The formation energies tabulated here were calculated for 6 crystals of space group P4mm. The calculations used PBE+D3(BJ) and were run in VASP 6.6.1. The mean atomic mass is not a calculated result but follows directly from the chemical formula.

| crystal | formation energy (eV/atom) | mean atomic mass (u) |
|---|---|---|
| Ca2CdSnH8 | −0.122 | 26.6 |
| InCuO2 | −0.737 | 52.6 |
| CuSnO2 | −0.819 | 53.6 |
| CuSbCl2F2 | −1.243 | 49.0 |
| AgSbBr2F2 | −1.284 | 71.2 |
| MgSn5O6 | −1.514 | 59.5 |

Taken as a whole, the table suggests that a lower formation energy usually accompanies a higher mean atomic mass. An exception is InCuO2 compared with CuSbCl2F2: although the mean atomic mass of InCuO2 is higher (52.6 u against 49.0 u), its formation energy is higher (−0.737 eV/atom against −1.243 eV/atom).